**Calculated minimum optical phonon frequency and density for crystals of space group P4/mmm**

This page collects calculated values of minimum optical phonon frequency and density for 10 crystals of space group P4/mmm. All calculations were carried out in UPET with PET-OMat-S+D3(BJ).

<table>
<tr><th>crystal</th><th>min. optical phonon at Γ (cm⁻¹)</th><th>density (g/cm³)</th></tr>
<tr><td>CsRbGe2I6</td><td>-93.97</td><td>4.5</td></tr>
<tr><td>CsKPb2Cl6</td><td>-55.32</td><td>3.7</td></tr>
<tr><td>Rb3HI2</td><td>-44.17</td><td>3.0</td></tr>
<tr><td>CsRbPb2Cl6</td><td>-29.85</td><td>3.9</td></tr>
<tr><td>CsRbPb2Br6</td><td>-28.17</td><td>4.5</td></tr>
<tr><td>CsNaPb2Br6</td><td>14.55</td><td>4.1</td></tr>
<tr><td>CsNaPb2Cl6</td><td>16.90</td><td>3.5</td></tr>
<tr><td>Ba2ZrSnO6</td><td>87.93</td><td>6.6</td></tr>
<tr><td>LiMg6InO8</td><td>134.69</td><td>4.2</td></tr>
<tr><td>Li5PH2</td><td>253.54</td><td>1.1</td></tr>
</table>

In this set of crystals, the minimum optical phonon frequency shows no clear dependence on the density. The series CsNaPb2Cl6 3.5 g/cm³, CsKPb2Cl6 3.7 g/cm³, CsRbPb2Cl6 3.9 g/cm³ shows the density increasing steadily as one element moves down its group.

In the table of phonon frequencies, negative values denote imaginary frequencies. Where these appear, the structure is not stable in the form given.